Computed maximum gap near the Fermi level, change in volume per atom and distance to the site's neighbours in point defects in crystals that contain aluminium

The values in this table were calculated, not taken from elsewhere: maximum gap near the Fermi level, change in volume per atom and distance to the site's neighbours for 8 point defects in crystals that contain aluminium, from LDA runs in VASP.

| crystal | crystal structure | defect | max. gap near the Fermi level (eV) | change in volume (%) | mean distance to neighbours (Å) |
|---|---|---|---|---|---|
| Al3GaIn2N6 | P3m1 | 4.17% Se | 1.1 | 4.557 | 2.404 |
| InAlN2 | P3m1 | Sn-doped, cell of 36 atoms | 0.8 | 2.450 | 2.120 |
| GaAlSb2 | P-4m2 | In-doped, cell of 32 atoms | 0.4 | 1.222 | 2.771 |
| AlIn3N4 | P3m1 | C-doped, cell of 32 atoms | 0.2 | 0.357 | 2.126 |
| Al5Ga3N8 | Cm | Zn-doped, cell of 32 atoms | 3.2 | 0.285 | 1.979 |
| Al3GaSb4 | P-4m2 | Sn-doped, cell of 32 atoms | 0.6 | -0.010 | 2.617 |
| Sc3AlInN5 | R3m | Co-doped, cell of 40 atoms | 1.0 | -0.901 | 2.097 |
| AlGa2InO6 | R3 | Zn-doped, cell of 40 atoms | 2.9 | -1.081 | 2.104 |

There was a general tendency for a larger maximum gap near the Fermi level to go with a smaller distance to the site's neighbours. Al3GaIn2N6 with 4.17% Se and Sn-doped InAlN2 did not fit this. The maximum gap near the Fermi level of Al3GaIn2N6 with 4.17% Se was larger (1.1 eV against 0.8 eV), but its distance to the site's neighbours was larger, 2.404 Å against 2.120 Å. The comparison of Sn-doped Al3GaSb4 with C-doped AlIn3N4 was one more case that did not follow the trend. The maximum gap near the Fermi level was larger for Sn-doped Al3GaSb4, at 0.6 eV compared with 0.2 eV for C-doped AlIn3N4, yet the distance to the site's neighbours of Sn-doped Al3GaSb4 was larger, at 2.617 Å compared with 2.126 Å. Of all the crystals in the table, In-doped GaAlSb2 came out with the largest distance to the site's neighbours, 2.771 Å, while Zn-doped Al5Ga3N8 came out with the smallest distance to the site's neighbours, 1.979 Å. Averaged over the 5 crystals that contain nitrogen, the distance to the site's neighbours was 2.145 Å. For the others the mean was 2.497 Å.